# Table of point defects in crystals that contain titanium with maximum shift of a host atom and defect formation energy

Below are 7 point defects in crystals that contain titanium. Their maximum shift of a host atom and defect formation energy were calculated with PET-OMat-S. The program was UPET.

```
crystal,crystal structure,defect,max. shift of a host atom (Å),defect formation energy (eV)
Ti3CrN4,P4/mmm,"Cr vacancy, cell of 31 atoms",0.1,0.12
Ti2CO,R-3m,"C interstitial, cell of 29 atoms",0.4,4.43
Ti,P6/mmm,"Ti interstitial, cell of 37 atoms",0.4,4.00
TiCo2,cubic Laves,"Co-on-Ti antisite, cell of 24 atoms",0.2,1.70
BaTiO3,Cmm2,"Ti interstitial, +2.4% biaxial strain in the (110) plane, cell of 31 atoms",0.6,3.47
TiTaAl12Mo2,I4/mmm,"Ta-on-Mo antisite, cell of 32 atoms",0.0,-0.16
TiAl,P4/mmm,"Ti-on-Al antisite, cell of 32 atoms",0.0,-0.03
```

The defect formation energy and the maximum shift of a host atom tend to rise together. There may be exceptions. The tendency does not hold for the C interstitial in Ti2CO and the Ti interstitial in BaTiO3. The defect formation energy of the C interstitial in Ti2CO is 4.43 eV, that of the Ti interstitial in BaTiO3 is 3.47 eV. The maximum shift of a host atom of the C interstitial in Ti2CO is 0.4 Å, that of the Ti interstitial in BaTiO3 is 0.6 Å, so it is smaller for the C interstitial in Ti2CO. The C interstitial in Ti2CO has the highest defect formation energy, with 4.43 eV. The Ta-on-Mo antisite in TiTaAl12Mo2 has the lowest, with -0.16 eV. The defects are neutral. Their energies are for atoms exchanged with the pure elements.